This table holds 12 crystals that contain copper. For each one it gives the density of states near the Fermi level and formation energy, as calculated with r2SCAN in the unnamed plane-wave code.

| crystal | structure | DOS within 0.2 eV of the Fermi level (states/eV per atom) | formation energy (eV/atom) |
|---|---|---|---|
| MnCuAgSnSe4 | I-4 | 0.0 | -0.47 |
| AlCu | WC type | 0.2 | -0.14 |
| Cu3Ag3Sn2 | Pmm2 | 0.3 | 0.10 |
| CuAg2Sn | Pmn2_1 | 0.3 | 0.08 |
| AlCu | CsCl type | 0.3 | -0.17 |
| Cu2Au | cubic Laves | 0.3 | 0.02 |
| NiCu2Ag | F-43m | 0.4 | 0.21 |
| Ga2InCuTe4 | I-42m | 0.5 | -0.19 |
| GaNiCu | P3m1 | 0.5 | -0.01 |
| AlCu2Mo3 | P4/mmm | 0.6 | 0.12 |
| TiCu4Ru | F-43m | 1.0 | -0.04 |
| Nd2CuO4 | I4/mmm | 1.2 | -2.76 |

We see no clear link between the density of states near the Fermi level and the formation energy in these data. The formation energy is highest for NiCu2Ag (0.21 eV/atom) and lowest for Nd2CuO4 (-2.76 eV/atom).